# Calculated lattice parameter a and band gap for crystals of space group P-3m1 that contain tellurium

For 7 crystals of space group P-3m1 that contain tellurium we calculated the lattice parameter a and band gap with vdW-DF-cx in SIESTA, and the table collects the results.

\begin{tabular}{lrr}
\hline
crystal & a (Å) & band gap (eV) \\
\hline
MoTeSe & 3.43 & 0.435 \\
WMoTe4 & 3.54 & 0.730 \\
Hf2TiTe6 & 3.87 & 0.000 \\
Ga2TeSe & 3.95 & 0.394 \\
ZnCd2Te3 & 4.19 & 0.000 \\
ZnPb2Te3 & 4.39 & 0.000 \\
Bi2Te & 4.41 & 0.000 \\
\hline
\end{tabular}

- The lattice parameter a spans from 3.43 Å for MoTeSe up to 4.41 Å for Bi2Te.
- In general, a larger lattice parameter a comes with a smaller band gap in this table, with some exceptions.
- One pair that breaks the pattern is WMoTe4 and MoTeSe. The lattice parameter a of WMoTe4 is 3.54 Å and that of MoTeSe is 3.43 Å, yet the band gap of WMoTe4, 0.730 eV, is larger than the 0.435 eV of MoTeSe.